Results for films that contain silicon: ionisation energy and band gap

The table lists the ionisation energy and band gap of 15 films that contain silicon, as calculated with HSE06@PBE in GPAW 26.7.0. The crystal structures had been relaxed beforehand with r2SCAN.

```
crystal	crystal structure	film	ionisation energy (eV)	band gap (eV)
Si3As3N(0001)	P6_3/m	7.7 Å	5.08	1.12
Si3Ge2Sn(11-20)	P3m1	4.0 Å, H-capped	5.38	2.72
LaTaSiGeO8(100)	I-4m2	6.9 Å	8.24	4.82
SiSn(10-10)	wurtzite	7.3 Å, H-capped	4.89	1.53
SiGe5(100)	I-4m2	4.0 Å, H-capped	5.28	2.73
Si2N2O(110)	Cmc2_1	4.7 Å	7.70	4.87
ZnSiP2(110)	I-42d	3.8 Å	6.34	2.29
SiGe2(101)	I4_1/amd	3.9 Å, H-capped	5.32	2.74
MgSiO3(0001)	R-3	9.1 Å	6.29	5.40
Rb2SiF6(110)	Fm-3m	6.1 Å	9.81	8.64
SiO2(100)	rutile	12.6 Å	9.92	6.74
Si2Ge(100)	Imm2	7.8 Å, H-capped	4.99	1.89
HfSiC2(11-20)	P3m1	5.0 Å	3.99	1.15
Y2Si2O7(010)	P2_1/c	5.4 Å	7.42	5.41
SiGe(0001)	P-6m2	19.4 Å, H-capped	4.55	1.12
```

- Where the ionisation energy is higher, the band gap is usually larger too.
- One exception is given by ZnSiP2(110) and SiGe2(101), with values of ionisation energy of 6.34 eV and 5.32 eV and values of band gap of 2.29 eV and 2.74 eV. Here the crystal with the higher ionisation energy, ZnSiP2(110), has the smaller band gap.
- A mean ionisation energy of 7.91 eV is found for the 5 crystals that contain oxygen. For the others, the mean is 5.56 eV.